# Films that contain arsenic and their ionisation energy, band gap and electron affinity

The table below covers 13 films that contain arsenic. The ionisation energy, band gap and electron affinity in it were calculated with PBEsol, using VASP. Just so it's clear, the relaxation of the structures was done earlier, with PBE.

```
crystal	crystal structure	film	ionisation energy (eV)	band gap (eV)	electron affinity (eV)
Cd2As2O7(110)	C2/m	5.6 Å	7.467	1.86	5.6
AlAs(110)	zinc blende	10.1 Å	5.353	0.75	4.6
TlAs(110)	–	9 Å, As at the surface	4.714	0.26	4.5
InAs(110)	zinc blende	13.1 Å	4.868	0.46	4.4
As2Te3(100)	C2/m	13.9 Å	4.859	0.49	4.4
Al5SbAs3P(010)	Imm2	8.2 Å	5.016	0.72	4.3
Na3AsS4(001)	P-42_1c	10.8 Å	5.966	1.79	4.2
AlInAsP(11-20)	R3m	12.4 Å	5.139	1.02	4.1
GaInAs2(11-20)	R3m	8.4 Å	4.981	0.90	4.1
Al3AsN2(100)	Imm2	8.2 Å	5.284	1.44	3.8
LiBeAs(100)	P4/nmm	5.6 Å	4.289	0.47	3.8
Al2AsP(010)	Cm	4.0 Å	5.846	2.04	3.8
Li3As(11-20)	P6/mmm	4.5 Å	3.426	1.08	2.3
```

So band gap and ionisation energy tend to rise together, and a larger band gap generally means a higher ionisation energy. Not every crystal fits, though. Li3As(11-20) has a band gap of 1.08 eV against 0.46 eV for InAs(110), but its ionisation energy, at 3.426 eV, is lower than the 4.868 eV of InAs(110). Likewise for AlInAsP(11-20) and AlAs(110): AlInAsP(11-20) comes with the larger band gap (1.02 eV versus 0.75 eV), and still the ionisation energy of AlInAsP(11-20) is lower than that of AlAs(110), 5.139 eV as opposed to 5.353 eV. The band gap spans from 0.26 eV for TlAs(110) up to 2.04 eV for Al2AsP(010).